**Density of states near the Fermi level and lattice parameter a of crystals of the CsCl type**

For 14 crystals of the CsCl type, we calculated the density of states near the Fermi level and lattice parameter a with RPBE, using GPAW, and collect the results here.

```
crystal  DOS within 0.2 eV of the Fermi level (states/eV per atom)  a (Å)
IrMo                                                         2.018   3.15
ScGa                                                         0.494   3.39
AlRu                                                         0.841   3.02
AlCo                                                         0.463   2.88
BeNi                                                         0.504   2.64
ZrRu                                                         0.322   3.29
TaRu                                                         1.582   3.19
TiRu                                                         0.257   3.10
TiW                                                          1.725   3.20
AgW                                                          1.314   3.23
AlNi                                                         0.434   2.92
HfPt                                                         0.820   3.36
ScPt                                                         0.625   3.33
FePt                                                         1.359   3.09
```

Of all entries, ScGa has the largest lattice parameter a, at 3.39 Å, and BeNi the smallest, at 2.64 Å. Within this set, lattice parameter a and density of states near the Fermi level appear unrelated. The 3 crystals that contain aluminium have a mean lattice parameter a of 2.94 Å, the others 3.18 Å. The lattice parameter a of TiRu is 3.10 Å and that of FePt is 3.09 Å, nearly equal, but the densities of states near the Fermi level differ clearly, 0.257 states/eV per atom versus 1.359 states/eV per atom.